## Copper-doped crystals: calculated substitution energy, change in volume per atom and density of states near the Fermi level

The table lists substitution energy, change in volume per atom and density of states near the Fermi level for 8 copper-doped crystals, all calculated at the r2SCAN level with the unnamed plane-wave code.

```
crystal  crystal structure                      defect  substitution energy (eV)  change in volume (%)  DOS within 0.4 eV of the Fermi level (states/eV per atom)
MoN                 P6_3mc  Cu-doped, cell of 32 atoms                      2.30                  -0.2                                                       0.40
V3Pt                 Pm-3n  Cu-doped, cell of 32 atoms                      2.00                  -0.8                                                       1.15
CoSi2             fluorite  Cu-doped, cell of 24 atoms                      1.19                   1.1                                                       0.26
Nb3Au2              I4/mmm  Cu-doped, cell of 25 atoms                      0.52                  -1.1                                                       0.61
Mg2ZnAg            Heusler  Cu-doped, cell of 32 atoms                      0.31                  -1.1                                                       0.25
Ni8Ge               I4/mmm  Cu-doped, cell of 27 atoms                      0.24                   0.3                                                       1.03
Ti                     hcp  Cu-doped, cell of 36 atoms                      0.21                  -1.1                                                       1.11
TaNi5                F-43m  Cu-doped, cell of 24 atoms                      0.03                   0.4                                                       0.74
```

Here the substitution energy gives no useful hint about the density of states near the Fermi level. Between Cu-doped Mg2ZnAg (0.25 states/eV per atom) and Cu-doped V3Pt (1.15 states/eV per atom) lies the whole spread of density of states near the Fermi level in this table.